The table collects calculated volume per atom and density for 8 crystals of space group I4/mmm. The method was LDA, and the program ABINIT.

```
crystal  volume per atom (Å³)  density (g/cm³)
Sn                       25.6              7.7
BaC2                     21.7              4.1
SrC2                     17.8              3.5
AlAu2                    15.7             14.8
NbAl3                    15.3              4.7
CaC2                     14.8              2.4
WSi2                     13.2             10.1
Cu                       10.9              9.6
```

No crystal in the table exceeds AlAu2 in density, which reaches 14.8 g/cm³ there, and none falls below CaC2, at 2.4 g/cm³. In this table, volume per atom and density show no clear relation to each other. In any crystal, density equals mean atomic mass over volume per atom. If the mass is given in u and the volume in Å³, the factor 1.6605 converts the result to g/cm³. Dividing the table into the 3 crystals that contain carbon and those that do not gives mean density values of 3.3 g/cm³ and 9.4 g/cm³ respectively.